# How point defects in crystals that contain antimony compare: change in volume per atom and distance to the site's neighbours

This table covers 9 point defects in crystals that contain antimony. Its columns show the change in volume per atom and distance to the site's neighbours. Each value is the result of a calculation with PET-OMAD-S+D3(BJ), done in UPET 0.3.1.

| crystal | crystal structure | defect | change in volume (%) | mean distance to neighbours (Å) |
|---|---|---|---|---|
| Sb2TeSeS | P2/m | 25% Hg | −3.50 | 2.865 |
| GaIn3SbP3 | Pmm2 | 16.7% Sn | 0.52 | 2.657 |
| Al6Sb3As2P | P31m | 5.56% Se | −0.67 | 2.529 |
| LiSbS2 | C2/c | 12.5% Sn, +0.5% biaxial strain in the (100) plane | −0.17 | 2.711 |
| Al4SbAs2P | Pm | 12.5% Ge | 0.35 | 2.420 |
| BiSb5Te6 | P3m1 | Si-doped, cell of 36 atoms | −1.24 | 2.869 |
| YPtSb | half-Heusler | 12.5% Ge | −0.86 | 2.740 |
| RuSb2 | Pnnm | Pd-doped, −2.4% biaxial strain in the (001) plane, cell of 24 atoms | 1.06 | 2.641 |
| AlGa3Sb2As2 | Pmm2 | 12.5% Ge | 0.13 | 2.414 |

At the top for change in volume per atom stands Pd-doped RuSb2, with 1.06 %. At the bottom stands Sb2TeSeS with 25% Hg, with −3.50 %. In most cases, the crystal with the larger distance to the site's neighbours has the smaller change in volume per atom. Not every crystal fits. Pd-doped RuSb2 has a larger distance to the site's neighbours than AlGa3Sb2As2 with 12.5% Ge, 2.641 Å against 2.414 Å. Yet its change in volume per atom is larger, 1.06 % against 0.13 %.